Using VASP with BEEF-vdW, we obtained the maximum atomic spin moment and gap between filled and empty levels of 6 point defects in crystals that contain nitrogen, listed below. The geometries used here come from earlier relaxations with r2SCAN.

\begin{tabular}{lrrrr}
\hline
crystal & crystal structure & defect & max. spin moment of an atom (μB) & gap between filled and empty levels (eV) \\
\hline
Mg3BN3 & P4/mmm & B interstitial, cell of 57 atoms & 0.067 & 0.3 \\
CuPN2 & I-42d & Sn-doped, cell of 40 atoms & 0.095 & 0.0 \\
Si3Sn3N8 & C2 & Al-doped, cell of 28 atoms & 0.117 & 0.0 \\
Mg2PN3 & Cmc2\_1 & In-doped, cell of 48 atoms & 0.252 & 0.1 \\
ZnAlNO & Pmc2\_1 & As-doped, cell of 32 atoms & 0.280 & 0.1 \\
AlN & rock salt & Fe-doped, cell of 32 atoms & 3.791 & 0.2 \\
\hline
\end{tabular}

We find no clear connection between the maximum atomic spin moment and the gap between filled and empty levels in this set.